## Values of density and volume per atom in crystals that contain mercury

The density and volume per atom in this table rest on calculations with PBE in the unnamed code and cover 8 crystals that contain mercury. The formula of each crystal fixes its mean atomic mass, so this column is not a calculated result.

\begin{tabular}{lrrr}
\hline
crystal & density (g/cm³) & volume per atom (Å³) & mean atomic mass (u) \\
\hline
HgSi4 (Im-3m) & 4.68 & 22.19 & 63 \\
Cd3HgSe4 (P-43m) & 5.91 & 29.96 & 107 \\
HgH3 (Fm-3m) & 8.12 & 10.41 & 51 \\
HgH2 (Pn-3m) & 8.24 & 13.60 & 68 \\
Hg2Ru2O7 (Fd-3m) & 8.68 & 12.44 & 65 \\
HgPbH3 (P4mm) & 8.72 & 15.65 & 82 \\
HgH3 (I4/mmm) & 9.69 & 8.73 & 51 \\
HgMo (P4/mmm) & 13.70 & 17.97 & 148 \\
\hline
\end{tabular}

At 29.96 Å³, the volume per atom of Cd3HgSe4 is the largest in the table. The smallest volume per atom belongs to HgH3 (I4/mmm), with 8.73 Å³. Crystals with a higher mean atomic mass tend to have a larger volume per atom as well, though not in every case. One exception involves HgH2 and HgSi4. The mean atomic mass of HgH2 (68 u) exceeds that of HgSi4 (63 u), while its volume per atom (13.60 Å³) is smaller than that of HgSi4 (22.19 Å³). Averaged over the 4 crystals that contain hydrogen, the volume per atom is 12.10 Å³. The remaining crystals average 20.64 Å³.